Crystals of space group Pmn2_1 that contain nitrogen, calculated lattice parameter c and mean nearest-neighbour distance

Calculated lattice parameter c and mean nearest-neighbour distance of 15 crystals of space group Pmn2_1 that contain nitrogen (r2SCAN, VASP).

```
crystal,c (Å),mean nearest-neighbour distance (Å)
In2AsN,6.3074,2.29
TaNb2N3,5.1076,2.22
HfTaN,5.5520,2.18
ScInN2,4.9425,2.12
HfTi3N2,5.0477,2.10
NbNCl,5.1016,2.07
Ga2AsN,4.9693,2.07
Cd3WN4,5.7798,2.02
Al2PN,5.5344,2.02
ScAlN2,4.7387,1.94
Zn3WN4,5.3179,1.93
Zn3MoN4,5.3036,1.92
MnNF,4.3666,1.89
GaBSbN,5.7275,1.85
SiCN2,6.1223,1.54
```

In2AsN has the largest mean nearest-neighbour distance (2.29 Å), SiCN2 the smallest mean nearest-neighbour distance (1.54 Å). These entries show no clear dependence of the lattice parameter c on the mean nearest-neighbour distance.